Calculated band gap and mean nearest-neighbour distance for crystals that contain scandium

The table below lists the band gap and mean nearest-neighbour distance of 13 crystals that contain scandium, calculated with PBEsol in VASP. I added the mean atomic mass for comparison. It comes from the formula, not from the calculations.

```
crystal        structure  band gap (eV)  mean atomic mass (u)  mean nearest-neighbour distance (Å)
Sc5AlN6             C2/m           0.00                  28.0                                2.176
RbScTa2O6          I-42m           0.00                  58.8                                2.114
Cs2ScAsSe          P-6m2           0.00                  92.9                                3.042
ScBN2               Amm2           0.00                  20.9                                1.597
Sc4InN5             Immm           0.51                  36.5                                2.223
YScInN3             Cmcm           0.53                  48.5                                2.276
Sc2H2C             I-4m2           0.77                  20.8                                2.019
Sc2ZrPbO6         P4/mmm           0.85                  48.4                                2.130
ScCoTe      half-Heusler           0.92                  77.2                                2.588
Sc4CuAg3O8          R-3m           2.08                  43.4                                2.015
YScAl2N4              Pm           2.32                  30.5                                1.953
LiScO2          I4_1/amd           3.87                  21.0                                2.096
Lu2YScO6              R3           4.07                  58.0                                2.142
```

The 5 crystals that contain oxygen have a mean band gap of 2.17 eV, the others one of 0.63 eV. I don't see a clear connection between the band gap and the mean nearest-neighbour distance in these results.